## Calculated elastic constant C13, lattice parameter a and elastic constant C33, crystals of space group P-62m that contain arsenic

The table covers 6 crystals of space group P-62m that contain arsenic. Their elastic constant C13, lattice parameter a and elastic constant C33 were not measured but calculated, using PET-OMAD-S as implemented in UPET.

| crystal | C13 (GPa) | a (Å) | C33 (GPa) |
|---|---|---|---|
| SrAs | 26.9 | 8.24 | 62 |
| CaHgAs | 34.6 | 7.54 | 88 |
| CaLiAs | 25.9 | 7.07 | 106 |
| Hf3As2S3 | 33.0 | 7.09 | 141 |
| Hf3Cu4As2 | 124.7 | 6.30 | 191 |
| Re3As2S3 | 96.2 | 6.90 | 220 |

In most pairs of crystals, the one with the higher elastic constant C33 had the smaller lattice parameter a. Not every pair followed it. Hf3As2S3 had a higher elastic constant C33 than CaLiAs (141 GPa against 106 GPa), but a lattice parameter a of 7.09 Å, which was larger than the 7.07 Å of CaLiAs. Of all entries, SrAs had the largest lattice parameter a, at 8.24 Å, and Hf3Cu4As2 the smallest, at 6.30 Å.